Here we look at 9 crystals of space group P4/mmm. For each one the table gives transverse speed of sound, elastic constant C44, density and Young's modulus, calculated with MACE-MPA-0 using MACE.

| crystal | transverse speed of sound (km/s) | C44 (GPa) | density (g/cm³) | Young's modulus (GPa) |
|---|---|---|---|---|
| CsNb2BiO7 | 2.431 | 18.79 | 5.918 | 91 |
| Hf2VRh | 2.290 | 54.44 | 11.981 | 165 |
| GaPd5P | 2.405 | 57.64 | 9.906 | 153 |
| Sr3HfSn2O9 | 3.702 | 77.89 | 6.525 | 223 |
| Ta2MnFe | 2.694 | 94.15 | 13.754 | 263 |
| Fe2PdPt | 2.537 | 99.74 | 12.195 | 206 |
| CoNi6Pt | 3.040 | 130.73 | 10.832 | 261 |
| BaGe2PbO6 | 3.344 | 131.18 | 7.899 | 226 |
| LaYAl2O6 | 4.583 | 135.95 | 5.870 | 305 |

On the whole, a higher transverse speed of sound goes with a higher elastic constant C44 in this table. A few crystals may not follow this. The tendency does not hold everywhere. Take Sr3HfSn2O9 and Fe2PdPt. The transverse speed of sound of Sr3HfSn2O9 is 3.702 km/s and that of Fe2PdPt is 2.537 km/s, so Sr3HfSn2O9 has the higher transverse speed of sound. Even so, the elastic constant C44 of Sr3HfSn2O9 is lower than that of Fe2PdPt, 77.89 GPa compared with 99.74 GPa. For the transverse speed of sound, a mean of 3.515 km/s holds for the 4 crystals that contain oxygen, and a mean of 2.593 km/s for the others. We should keep one limit in mind. These calculations cannot tell us whether every crystal here can actually be made, and some exist only on paper.